## Calculated mean nearest-neighbour distance, lattice parameter b and formation energy of crystals of space group Immm that contain selenium

This page gathers mean nearest-neighbour distance, lattice parameter b and formation energy for 6 crystals of space group Immm that contain selenium. None of these numbers are measured. They come from LDA calculations run in CP2K 2026.2. The mean atomic mass in the table is not a calculated result. It follows directly from the formula.

```
crystal    mean nearest-neighbour distance (Å)  b (Å)  mean atomic mass (u)  formation energy (eV/atom)
Pb3Se2S                                 2.9437   5.94                135.27                     -0.5441
Sn3Se2S                                 2.8913   5.84                 91.02                     -0.4103
Mg5Cd2Se7                               2.7333   5.49                 64.22                     -0.9885
Cd3Se2S                                 2.7313   5.54                 87.87                     -0.4924
Ge3Se2S                                 2.6972   5.45                 67.98                     -0.2512
Mg5Zn2Se7                               2.6723   5.39                 57.51                     -0.9698
```

If you compare pairs of crystals, the one with the larger lattice parameter b mostly also has the larger mean nearest-neighbour distance. Not every pair follows this. For Cd3Se2S the lattice parameter b is 5.54 Å and the mean nearest-neighbour distance is 2.7313 Å. For Mg5Cd2Se7 they are 5.49 Å and 2.7333 Å. So the larger lattice parameter b here comes with the smaller mean nearest-neighbour distance. The series Ge3Se2S 2.6972 Å, Sn3Se2S 2.8913 Å, Pb3Se2S 2.9437 Å shows a steady rise in mean nearest-neighbour distance as one element moves down its group.